Calculated gap between filled and empty levels and maximum atomic spin moment of tin-doped crystals

Listed below are the gap between filled and empty levels and maximum atomic spin moment of 7 tin-doped crystals, as calculated using mBJ and the VASP code. The structures entering these calculations had been optimized with r2SCAN.

```
crystal    crystal structure                      defect  gap between filled and empty levels (eV)  max. spin moment of an atom (μB)
TaPO5                   C2/c  Sn-doped, cell of 28 atoms                                     4.090                               0.8
AlInAsP                 P3m1  Sn-doped, cell of 36 atoms                                     0.000                               0.2
BPO4                     I-4  Sn-doped, cell of 30 atoms                                     0.043                               0.2
ScAlO3                   R3c  Sn-doped, cell of 40 atoms                                     1.189                               0.3
ScAl2BiO6                 R3  Sn-doped, cell of 40 atoms                                     1.100                               0.4
LiZnPS4                  I-4  Sn-doped, cell of 35 atoms                                     0.000                               0.1
Na3AsSe3                 R3c  Sn-doped, cell of 28 atoms                                     0.828                               0.3
```

For most of the crystals, a larger gap between filled and empty levels goes together with a larger maximum atomic spin moment. Not all crystals follow this pattern. The gap between filled and empty levels is larger for Sn-doped ScAlO3 (1.189 eV) than for Sn-doped ScAl2BiO6 (1.100 eV), whereas the maximum atomic spin moment of Sn-doped ScAlO3 (0.3 μB) is smaller than that of Sn-doped ScAl2BiO6 (0.4 μB). Those 4 crystals that contain oxygen show a mean maximum atomic spin moment of 0.4 μB, whereas the others show 0.2 μB.